Volume per atom, formation energy, minimum optical phonon frequency and maximum zone-centre phonon frequency without LO shift of crystals of space group I4/m

The values in the table are computed ones: the volume per atom, formation energy, minimum optical phonon frequency and maximum zone-centre phonon frequency without LO shift of 13 crystals of space group I4/m, from MACE-MPA-0 runs in MACE.

| crystal | volume per atom (Å³) | formation energy (eV/atom) | min. optical phonon at Γ (cm⁻¹) | max. phonon at Γ, no LO shift (cm⁻¹) |
|---|---|---|---|---|
| Pt4Ir | 15.3 | 0.048 | 86.5 | 160.5 |
| ZrW4N5 | 11.0 | -0.382 | -54.8 | 575.0 |
| TiSnPb2O6 | 13.2 | -1.987 | -67.7 | 713.7 |
| HfCd2SnO6 | 12.9 | -2.044 | -189.3 | 794.6 |
| La2InRuO6 | 13.4 | -2.383 | -166.4 | 629.8 |
| La2GaRuO6 | 12.4 | -2.510 | -122.3 | 622.4 |
| Sc2AlRuO6 | 10.3 | -2.527 | -318.8 | 804.6 |
| Ba4SrO5 | 21.0 | -2.632 | 42.4 | 284.9 |
| La2AlRuO6 | 11.9 | -2.821 | -96.3 | 630.8 |
| Sr2TiSnO6 | 12.9 | -2.834 | -43.6 | 742.8 |
| Ca2LaTaO6 | 14.8 | -3.163 | -191.7 | 795.4 |
| Sr2ScNbO6 | 13.6 | -3.244 | -63.7 | 769.2 |
| Zr4HfO10 | 11.3 | -3.494 | 91.7 | 627.7 |

A lower maximum zone-centre phonon frequency without LO shift is usually found in the crystals with a higher minimum optical phonon frequency, although not in every case. Compare Sr2TiSnO6 with La2GaRuO6. Although Sr2TiSnO6 has a higher minimum optical phonon frequency (-43.6 cm⁻¹ versus -122.3 cm⁻¹), its maximum zone-centre phonon frequency without LO shift is higher (742.8 cm⁻¹ versus 622.4 cm⁻¹).

Likewise, Sr2ScNbO6 has a higher minimum optical phonon frequency than La2InRuO6 (-63.7 cm⁻¹ and -166.4 cm⁻¹), whereas its maximum zone-centre phonon frequency without LO shift, 769.2 cm⁻¹, is higher than the 629.8 cm⁻¹ of La2InRuO6. In La2AlRuO6 630.8 cm⁻¹, La2GaRuO6 622.4 cm⁻¹, La2InRuO6 629.8 cm⁻¹ a single element steps down its group while the rest stays the same. The maximum zone-centre phonon frequency without LO shift does not follow a single direction along this series. Sc2AlRuO6 has the highest maximum zone-centre phonon frequency without LO shift in the table, at 804.6 cm⁻¹, and Pt4Ir has the lowest maximum zone-centre phonon frequency without LO shift, at 160.5 cm⁻¹. When reading the phonon frequencies below, treat any negative entry as an imaginary frequency, which tells us that the structure is not stable as it stands. Bear in mind that these calculations say nothing about whether every crystal here can be made, and some are known only on paper.